### Calculated density, volume per atom and formation energy of crystals of space group Pmmm

We calculated the density, volume per atom and formation energy of 16 crystals of space group Pmmm with r2SCAN, using VASP, and collected the results in the table below. No calculation was needed for the mean atomic mass. It is fixed by each formula.

```
crystal       density (g/cm³)  volume per atom (Å³)  formation energy (eV/atom)  mean atomic mass (u)
Ti2NbN3                 6.408                  10.0                       -1.70                    38
NaAg3H4                 6.627                  11.0                        0.21                    44
TiTaNb2O8               6.496                  11.6                       -2.96                    45
HfWO4                   9.914                  11.9                       -2.79                    71
HfNb3O8                 6.752                  12.0                       -3.03                    49
YSc2InN4                5.750                  12.6                       -1.54                    44
NiPtIr2                19.333                  13.7                        0.09                   160
Ti6Nb2Si7Ge             5.131                  15.0                       -0.46                    46
Ti2AlCu                 5.143                  15.0                       -0.24                    47
NbWMo6                 11.075                  16.0                       -0.05                   107
HfTi3Ge4                7.599                  16.7                       -0.48                    77
TaNbW2                 15.844                  16.8                       -0.05                   160
ScHfGa4                 8.118                  17.1                       -0.50                    84
Ta3Nb4W                12.862                  17.7                        0.00                   137
NaSc2AgTeSe3            5.336                  22.8                       -1.26                    73
Zr2SiGeTe8              5.697                  31.7                       -0.30                   109
```

Crystals with a higher mean atomic mass tend to have a larger volume per atom as well. The tendency does not hold for NiPtIr2 and NaSc2AgTeSe3. With 160 u, NiPtIr2 has a higher mean atomic mass than NaSc2AgTeSe3 (73 u), while its volume per atom, 13.7 Å³, is smaller than that of NaSc2AgTeSe3 (22.8 Å³). By volume per atom, Zr2SiGeTe8 comes out on top with 31.7 Å³ and Ti2NbN3 at the bottom with 10.0 Å³. NbWMo6 and Zr2SiGeTe8 are almost level in mean atomic mass, at 107 u and 109 u. In volume per atom they are well apart, at 16.0 Å³ and 31.7 Å³. The 3 crystals that contain germanium have a mean volume per atom of 21.1 Å³, the rest one of 14.5 Å³.